## Minimum direct gaps in crystals that contain indium

Calculations with PBE in GPAW give the minimum direct gaps shown here. The set holds 7 crystals that contain indium. The geometry was not relaxed here. That step used r2SCAN beforehand. Unlike the other values, the mean atomic mass is not computed. It is read off the formula. Keep in mind one limit. These calculations cannot tell whether every crystal here can be made. Some of them exist only on paper.

| crystal | mean atomic mass (u) | minimum direct gap (eV) |
|---|---|---|
| YScIn2N4 (C2/m) | 52 | 1.99 |
| ZnInSiN3 (Cc) | 42 | 1.92 |
| Sc2Al3InN6 (Amm2) | 31 | 1.74 |
| InAlN2 (Pna2_1) | 42 | 1.64 |
| InCl (CsCl type) | 75 | 1.15 |
| AlIn2BN4 (Pm) | 40 | 0.76 |
| Y2Sc2InN5 (Immm) | 45 | 0.75 |

Knowing the mean atomic mass of a crystal here does not help predict its minimum direct gap. The largest minimum direct gap belongs to YScIn2N4 (1.99 eV). The smallest minimum direct gap belongs to Y2Sc2InN5 (0.75 eV).